Data set: density of states near the Fermi level, surface energy and work function of films that contain scandium

For each of 13 films that contain scandium, the file records the density of states near the Fermi level, surface energy and work function as calculated with r2SCAN using GPAW.

| crystal | crystal structure | film | DOS within 0.2 eV of the Fermi level (states/eV per atom) | surface energy (J/m²) | work function (eV) |
|---|---|---|---|---|---|
| MgSc2Ga2(100) | P4/mbm | 7.2 Å | 0.879 | 1.552 | 3.67 |
| ScZn(110) | CsCl type | 14.0 Å | 0.963 | 1.470 | 3.92 |
| ScAgGe(10-10) | P-62m | 7.9 Å | 0.510 | 1.400 | 3.73 |
| ScTi2N3(010) | Immm | 8.6 Å | 0.333 | 1.399 | 2.44 |
| Sc3Al(0001) | P6_3/mmc | 5.0 Å | 1.437 | 1.358 | 3.83 |
| ScH2(110) | fluorite | 6.7 Å | 0.261 | 1.345 | 2.04 |
| ScAg(110) | CsCl type | 14.4 Å | 0.909 | 1.265 | 3.69 |
| ScS(110) | rock salt | 9.1 Å | 0.699 | 1.140 | 2.93 |
| ScInAu2(110) | Heusler | 4.7 Å | 0.646 | 0.980 | 4.20 |
| Mg2Sc(10-10) | P6_3/mmc | 11.1 Å | 1.125 | 0.914 | 3.52 |
| ScCd3(0001) | P6_3/mmc | 12.0 Å | 0.510 | 0.873 | 3.93 |
| ScAs(001) | rock salt | 8.1 Å | 0.100 | 0.747 | 4.07 |
| ScSn3(0001) | P6_3/mmc | 11.3 Å | 0.680 | 0.400 | 3.87 |

Across the set, density of states near the Fermi level ranges from 0.100 states/eV per atom for ScAs(001) to 1.437 states/eV per atom for Sc3Al(0001). The density of states near the Fermi level of a crystal here gives little indication of its surface energy.